**Calculated minimum direct gap and volume per atom for crystals of space group I-4**

Below are minimum direct gap and volume per atom for 6 crystals of space group I-4. The values come from r2SCAN+D3(BJ) calculations run in VASP. Unlike the other columns, the mean atomic mass needs no calculation. The formula fixes it.

```
crystal   mean atomic mass (u)  minimum direct gap (eV)  volume per atom (Å³)
LiGeBO4                     22                     5.67                  10.0
BPO4                        18                     8.61                  10.3
GaN5O14                     18                     2.06                  12.1
LiGeBS4                     31                     3.36                  18.7
ZnGa2S4                     48                     3.02                  20.5
LiGeBSe4                    58                     2.58                  22.1
```

Sorting by mean atomic mass brings out a trend. A higher mean atomic mass generally means a larger volume per atom. The tendency does not always hold. For LiGeBO4, the mean atomic mass is higher than for GaN5O14 (22 u against 18 u), and still its volume per atom is smaller (10.0 Å³ against 12.1 Å³). Of all entries, LiGeBSe4 shows the largest volume per atom (22.1 Å³) and LiGeBO4 the smallest (10.0 Å³). Averaged over the 3 crystals that contain oxygen, the volume per atom comes to 10.8 Å³. Over the others it comes to 20.4 Å³.